**Table of substitution energy and distance to the site's neighbours for point defects in crystals that contain germanium**

We calculated the substitution energy and distance to the site's neighbours of 9 point defects in crystals that contain germanium. The method was PET-OMat-S, and the program was UPET.

```
crystal     crystal structure                      defect  substitution energy (eV)  mean distance to neighbours (Å)
LaAl2Ge2                P-3m1  Ba-doped, cell of 30 atoms                      0.82                           3.2335
Ti2SiGe                  Pmmm  Ga-doped, cell of 32 atoms                      0.20                           2.8268
ZnAg2GeSe4                I-4  Cl-doped, cell of 32 atoms                     -0.26                           2.7358
PdPtSiGe                   Pm  Ir-doped, cell of 32 atoms                      0.04                           2.7123
Si9Ge5                    R3m  Sn-doped, cell of 42 atoms                      0.54                           2.5739
Si2GeN4                    Pm  Ce-doped, cell of 42 atoms                      1.56                           2.1674
Zn2GeSnO6                  R3  Ga-doped, cell of 40 atoms                      0.52                           2.0152
Si9GeC4                    Cm  As-doped, cell of 28 atoms                      0.67                           2.0113
Ge3N4                  P6_3/m   B-doped, cell of 28 atoms                      0.32                           1.6256
```

No clear pattern connects the distance to the site's neighbours with the substitution energy in this table. We treat the defects as neutral. Atoms are exchanged with the pure elements in the energies given.